**Calculated electron affinity, ionisation energy and minimum direct gap for films with (110) faces**

For 10 films with (110) faces, the table gives electron affinity, ionisation energy and minimum direct gap. Everything in it was computed with PBE0@PBE in GPAW. For the geometries, I used structures that had already been relaxed with PBEsol, a different method.

```json
[
  {"crystal": "Pb3SeS2(110)", "crystal structure": "I4/mmm", "film": "6.0 Å", "electron affinity (eV)": 2.401, "ionisation energy (eV)": 5.03, "minimum direct gap (eV)": 2.6},
  {"crystal": "BaCdTe2(110)", "crystal structure": "–", "film": "10 Å, Cd at the surface", "electron affinity (eV)": 5.010, "ionisation energy (eV)": 6.58, "minimum direct gap (eV)": 1.6},
  {"crystal": "In2AsP(110)", "crystal structure": "–", "film": "8 Å, As at the surface", "electron affinity (eV)": 3.208, "ionisation energy (eV)": 5.65, "minimum direct gap (eV)": 2.4},
  {"crystal": "MgCdTe2(110)", "crystal structure": "I-42d", "film": "6.9 Å", "electron affinity (eV)": 3.016, "ionisation energy (eV)": 6.32, "minimum direct gap (eV)": 3.4},
  {"crystal": "ZrHfO4(110)", "crystal structure": "I4_1/a", "film": "7.1 Å", "electron affinity (eV)": 1.079, "ionisation energy (eV)": 7.39, "minimum direct gap (eV)": 6.4},
  {"crystal": "GaN(110)", "crystal structure": "zinc blende", "film": "4.8 Å", "electron affinity (eV)": 3.682, "ionisation energy (eV)": 6.83, "minimum direct gap (eV)": 3.5},
  {"crystal": "AlP(110)", "crystal structure": "zinc blende", "film": "9.7 Å", "electron affinity (eV)": 4.253, "ionisation energy (eV)": 6.55, "minimum direct gap (eV)": 2.7},
  {"crystal": "AlAs(110)", "crystal structure": "–", "film": "8 Å, As at the surface", "electron affinity (eV)": 3.762, "ionisation energy (eV)": 6.15, "minimum direct gap (eV)": 2.9},
  {"crystal": "SiCO4(110)", "crystal structure": "C222_1", "film": "13.3 Å", "electron affinity (eV)": 4.484, "ionisation energy (eV)": 10.44, "minimum direct gap (eV)": 6.0},
  {"crystal": "Si2N2O(110)", "crystal structure": "Cmc2_1", "film": "14.1 Å", "electron affinity (eV)": 2.084, "ionisation energy (eV)": 8.11, "minimum direct gap (eV)": 6.2}
]
```

ZrHfO4(110) has the largest minimum direct gap in the table (6.4 eV), and BaCdTe2(110) has the smallest minimum direct gap (1.6 eV). There is a general tendency for the ionisation energy to be higher where the minimum direct gap is larger, with some exceptions. A case that breaks the pattern is AlAs(110). Its minimum direct gap is larger than that of BaCdTe2(110) (2.9 eV vs. 1.6 eV), and still its ionisation energy is lower, 6.15 eV against 6.58 eV for BaCdTe2(110). The mean minimum direct gap is 6.2 eV among the 3 crystals that contain oxygen and 2.7 eV among the remaining ones.